### Results for point defects in crystals that contain iodine: maximum gap near the Fermi level and maximum atomic spin moment

Here we collect maximum gap near the Fermi level and maximum atomic spin moment of 9 point defects in crystals that contain iodine, each value calculated with HSE06 using VASP 6.6.1. We take structures that were relaxed beforehand with r2SCAN, not with the method of these calculations.

| crystal | crystal structure | defect | max. gap near the Fermi level (eV) | max. spin moment of an atom (μB) |
|---|---|---|---|---|
| MnSbSe2I | C2/m | 25% Sn | 1.49 | 4.5 |
| ZnI2 | – | Se-doped, sheet, cell of 36 atoms | 2.21 | 0.5 |
| NaIO2F2 | Cmcm | Hg-doped, cell of 24 atoms | 2.95 | 0.5 |
| Cs2PtI6 | Fm-3m | I vacancy, cell of 35 atoms | 1.02 | 0.4 |
| CaI2 | Pnnm | H interstitial, cell of 25 atoms | 2.23 | 0.3 |
| Mg2AlIN2 | I-4m2 | Li-doped, cell of 30 atoms | 2.72 | 0.2 |
| LiIO3 | P6_3 | F interstitial, cell of 31 atoms | 3.60 | 0.2 |
| AgIO3 | P6_3 | 16.7% W | 3.02 | 0.1 |
| BaI2 | P-62m | I vacancy (11-fold site), cell of 26 atoms | 3.37 | 0.0 |

- We see a general tendency for a larger maximum atomic spin moment to go with a smaller maximum gap near the Fermi level.
- Compare Hg-doped NaIO2F2 with the H interstitial in CaI2: the maximum atomic spin moment of Hg-doped NaIO2F2 is larger (0.5 μB against 0.3 μB), and still its maximum gap near the Fermi level is larger, at 2.95 eV against 2.23 eV.
- The F interstitial in LiIO3 has the largest maximum gap near the Fermi level in the table, at 3.60 eV, and the I vacancy in Cs2PtI6 the smallest, at 1.02 eV.
- We split the table: 3 crystals contain oxygen and average 3.19 eV for the maximum gap near the Fermi level, the remaining ones 2.17 eV.